A comparison of Young's modulus, density and Debye temperature across crystals that contain tin

For 11 crystals that contain tin, the Young's modulus, density and Debye temperature were calculated with PET-MAD-S 1.6 using UPET 0.3.1, and the results are gathered in the following table.

```
crystal           Young's modulus (GPa)  density (g/cm³)  elastic Debye temperature (K)
Hg2GeSnBi3P (P1)                   31.3            7.923                         126.75
MgCdSn3Se5 (Cm)                    27.4            5.802                         148.99
GaAg9Sn2 (P-3m1)                   41.8            9.612                         158.90
SiSn3Se7S (P1)                     26.6            4.479                         164.17
SnSe (rock salt)                   66.5            5.990                         229.10
SiGe6Sn5 (P31m)                    79.3            5.315                         267.05
Cu4SiSn3P8 (C2)                    60.6            4.563                         271.38
Ge3Sn2C (Imm2)                     94.6            5.854                         298.26
Ru4GeSn3 (R3)                     162.9           10.428                         319.16
Si5Ge6Sn (P3m1)                   105.2            4.268                         366.50
Si6Ge7Sn (R3m)                    107.0            4.219                         372.78
```

Of all the crystals listed, Si6Ge7Sn shows the highest Debye temperature (372.78 K), while the lowest Debye temperature belongs to Hg2GeSnBi3P (126.75 K). On the whole, crystals with a higher Debye temperature also tend to have a higher Young's modulus, although the tendency is not without exceptions.

The comparison between SiSn3Se7S and Hg2GeSnBi3P does not fit this picture. The Debye temperature of SiSn3Se7S is 164.17 K, higher than the 126.75 K of Hg2GeSnBi3P, but the Young's modulus of SiSn3Se7S is lower, at 26.6 GPa compared with 31.3 GPa. The mean Debye temperature is 291.75 K among the 6 crystals that contain germanium and 194.51 K among those that do not.